Crystals of space group I4/mmm that contain nickel, calculated lattice parameter a and density

Listed below are the lattice parameter a and density of 6 crystals of space group I4/mmm that contain nickel. All values were obtained from calculations with WC in SIESTA.

```
crystal      a (Å)  density (g/cm³)
ZrNi2Si2    3.7436              6.5
Fe2Ni       2.4543              8.6
Co2Ni3Si10  3.7935              4.9
NiCu3       3.5668              9.4
KNi2Se2     3.8975              5.4
Co3Ni2Si10  3.7830              5.0
```

The lattice parameter a ranges from 2.4543 Å for Fe2Ni to 3.8975 Å for KNi2Se2. As a rule, the crystals with the higher density are those with the smaller lattice parameter a.

NiCu3 and Fe2Ni run against this tendency. Although NiCu3 has the higher density (9.4 g/cm³, compared with 8.6 g/cm³ for Fe2Ni), its lattice parameter a of 3.5668 Å is larger than the 2.4543 Å of Fe2Ni. The 3 crystals that contain silicon have a mean lattice parameter a of 3.7734 Å, the others one of 3.3062 Å.